This table holds mean nearest-neighbour distance and surface energy of 13 films with (11-20) faces, all worked out by calculation in SevenNet 0.13.0 with SevenNet-l3i5.

| crystal | crystal structure | film | mean nearest-neighbour distance (Å) | surface energy (J/m²) |
|---|---|---|---|---|
| Dy(11-20) | hcp | 3.5 Å | 3.44 | 0.82 |
| HfSe(11-20) | WC type | 3.5 Å | 2.74 | 1.11 |
| MnNiTe2(11-20) | R-3m | 3.8 Å | 2.61 | 0.38 |
| Ru(11-20) | hcp | 5.4 Å | 2.59 | 3.56 |
| Ir(11-20) | hcp | 4.1 Å | 2.57 | 2.70 |
| ZnHgSeS(11-20) | P3m1 | 8.1 Å | 2.43 | 0.15 |
| GaP(11-20) | wurtzite | 7.7 Å | 2.34 | 0.63 |
| MnFeSeS(11-20) | R3m | 3.5 Å | 2.33 | 0.05 |
| NbN(11-20) | WC type | 7.3 Å | 2.15 | 2.82 |
| TaNbC2(11-20) | R-3m | 6.2 Å | 2.15 | 2.47 |
| LaAgO2(11-20) | R-3m | 7.6 Å | 2.11 | 0.60 |
| CoPtSeO(11-20) | R3m | 4.7 Å | 2.04 | 0.35 |
| NbSiC2(11-20) | P3m1 | 6.4 Å | 1.89 | 1.65 |

At the top of the range in surface energy stands Ru(11-20), with 3.56 J/m². At the bottom stands MnFeSeS(11-20), with 0.05 J/m². There is no clear relation between the surface energy and the mean nearest-neighbour distance in this table. The 4 crystals that contain selenium have a mean surface energy of 0.42 J/m². The others average 1.74 J/m².